Table of degree of spin polarisation near the Fermi level, bulk modulus and elastic constant C44: crystals of two elements

The degree of spin polarisation near the Fermi level, bulk modulus and elastic constant C44 below were calculated for 10 crystals of two elements with PBEsol, using the unnamed code.

```
crystal    structure  degree of spin polarisation (%)  bulk modulus (GPa)  C44 (GPa)
FeIr3     Cu3Au type                              2.3               362.3        285
Al2Co      CdI2 type                              3.4               123.7         56
Co3W      Cu3Au type                              5.9               305.0        210
ScCo2    cubic Laves                             27.0                92.6         70
GdAs       rock salt                             35.2                78.1         35
GdP        rock salt                             37.2                85.7         41
MnAl3     Cu3Au type                             39.1               117.1         81
FePd3     Cu3Au type                             46.0               199.9        109
MnCo2    cubic Laves                             55.4               184.2         96
SmY        NiAs type                             65.5                28.6         17
```

As bulk modulus rises, elastic constant C44 mostly rises too. Compare Al2Co with ScCo2. With 123.7 GPa, Al2Co has the higher bulk modulus (against 92.6 GPa), yet its elastic constant C44 of 56 GPa is lower than the 70 GPa of ScCo2.